I ran PET-OMat-S calculations in UPET for 12 crystals of space group Pmmm that contain carbon, and the table collects the resulting Poisson's ratio, lattice parameter a and Young's modulus.

```
crystal      Poisson's ratio   a (Å)  Young's modulus (GPa)
ErZrC4                  0.36  2.7278                    134
Cr3NiC4                 0.32  2.8837                    310
ErHfC4                  0.31  2.7241                    193
Mg2Co3Ni3C2             0.30  3.7398                    219
Lu2FeCoC2               0.30  3.5776                    166
ErScC4                  0.27  2.7252                    234
TiTa7C8                 0.26  3.1571                    450
Cr3FeC4                 0.25  2.8735                    420
NbCr3C4                 0.25  2.9941                    337
ErTiC4                  0.25  2.6698                    276
TiCrCN                  0.24  3.0182                    323
VCr3C4                  0.23  2.8930                    449
```

Mg2Co3Ni3C2 has the largest lattice parameter a, at 3.7398 Å, while ErTiC4 has the smallest, at 2.6698 Å. The Young's modulus does not say much about the lattice parameter a here. The two do not follow any clear pattern. Among the crystals, 4 contain erbium. Their average lattice parameter a is 2.7117 Å, against 3.1421 Å for the rest of the table.